Heat capacity at 300 K, density, linear thermal expansion coefficient at 300 K and elastic constant C11 of crystals of space group P-43m that contain phosphorus

The table that follows gathers 8 crystals of space group P-43m that contain phosphorus together with their heat capacity at 300 K, density, linear thermal expansion coefficient at 300 K and elastic constant C11. The values are not measured but calculated, with PET-OMAD-S as implemented in UPET 0.3.1.

```
crystal  isobaric heat capacity at 300 K (J/(K·mol of atoms))  density (g/cm³)  linear thermal expansion at 300 K (×10⁻⁶/K)  C11 (GPa)
Al3GaP4                                                    21              2.8                                            3        121
Al4SbP3                                                    21              3.0                                            3        106
B4SbP3                                                     16              4.1                                            3        252
In4AsP3                                                    23              5.0                                            5         87
Ga4PN3                                                     20              5.5                                            6        212
Ga4SbP3                                                    23              4.7                                            6        107
Ga4As3P                                                    23              5.0                                            6        102
In4SbP3                                                    23              5.1                                            6         81
```

Of the crystals in the table, Ga4PN3 has the highest density, 5.5 g/cm³, and Al3GaP4 the lowest, 2.8 g/cm³. A larger linear thermal expansion coefficient at 300 K goes, in most cases, with a higher density. A counterexample: Ga4SbP3 (linear thermal expansion coefficient at 300 K 6 ×10⁻⁶/K, density 4.7 g/cm³) and In4AsP3 (linear thermal expansion coefficient at 300 K 5 ×10⁻⁶/K, density 5.0 g/cm³). The linear thermal expansion coefficient at 300 K of Ga4SbP3 is larger, yet its density is lower. The series B4SbP3 4.1 g/cm³, Al4SbP3 3.0 g/cm³, Ga4SbP3 4.7 g/cm³, In4SbP3 5.1 g/cm³, in which only one element changes down a group, shows no consistent rise or fall in the density.